For this part of the report, 9 films that contain manganese were calculated with PBE in GPAW, and their maximum atomic spin moment and surface energy are given in the table.

```
crystal         crystal structure    film  max. spin moment of an atom (μB)  surface energy (J/m²)
TaMn(100)                    Cmmm   8.0 Å                              3.39                  2.296
MnBi(11-20)             NiAs type   4.3 Å                              3.45                  0.565
MnZnSO(11-20)                P3m1   3.6 Å                              4.23                  0.323
MnZnTeO(11-20)               P3m1   5.9 Å                              4.30                 -0.003
MnNi(110)                  P4/mmm  12.3 Å                              3.64                  1.776
LaMn2Ge2(101)              I4/mmm   7.6 Å                              3.00                  1.322
KMnP(100)                  P4/nmm   5.7 Å                              2.77                  0.665
MnCdS2(11-20)                 R3m   4.1 Å                              4.17                  0.336
Mn2FeGe(100)                 Ama2   8.3 Å                              2.62                  1.823
```

When the crystals were compared, those with a larger maximum atomic spin moment mostly had a lower surface energy. An exception to this was TaMn(100): its maximum atomic spin moment (3.39 μB) was larger than that of KMnP(100) (2.77 μB), but its surface energy (2.296 J/m²) was higher than that of KMnP(100) (0.665 J/m²).